For 13 films that contain lanthanum, the table gives the band gap, mean nearest-neighbour distance, ionisation energy and surface energy as calculated with PBEsol in VASP 6.6.1.

| crystal | crystal structure | film | band gap (eV) | mean nearest-neighbour distance (Å) | ionisation energy (eV) | surface energy (J/m²) |
|---|---|---|---|---|---|---|
| LaNbO4(001) | I4_1/a | 8.6 Å | 3.9 | 1.950 | 6.88 | 0.734 |
| BaLa2Cl8(100) | C2/m | 4.2 Å | 3.9 | 2.831 | 7.32 | 0.272 |
| LaVO4(110) | I4_1/amd | 5.3 Å | 3.3 | 1.821 | 7.20 | 0.652 |
| LaCN2Cl(010) | P2_1/m | 8.0 Å | 3.3 | 1.784 | 5.60 | 0.669 |
| LaLuO3(001) | Pnma | 5.8 Å | 3.1 | 2.171 | 5.34 | 1.231 |
| LaYO3(11-20) | P3m1 | 3.8 Å | 2.9 | 2.160 | 4.43 | 1.026 |
| LaLuY2O6(010) | Cm | 3.6 Å | 2.7 | 2.133 | 4.61 | 1.112 |
| La2SO2(11-20) | P-3m1 | 8.0 Å | 2.5 | 2.404 | 4.23 | 0.958 |
| NaLaS2(110) | I4_1/amd | 6.1 Å | 1.9 | 2.750 | 4.35 | 0.874 |
| La2Si3N4O3(100) | P-42_1m | 11.7 Å | 1.9 | 1.775 | 4.09 | 2.291 |
| LaNbSi2O8(100) | I-4m2 | 3.4 Å | 1.4 | 1.727 | 6.76 | 0.832 |
| LaCuSO(100) | P4/nmm | 5.9 Å | 0.9 | 2.249 | 3.65 | 0.924 |
| LaAsTe(010) | Pnma | 4.1 Å | 0.4 | 2.763 | 4.90 | 0.815 |

A higher ionisation energy generally goes with a lower surface energy. LaLuO3(001) and NaLaS2(110) run against this tendency. LaLuO3(001) has the higher ionisation energy, 5.34 eV against 4.35 eV, but its surface energy, 1.231 J/m², is higher than the 0.874 J/m² of NaLaS2(110).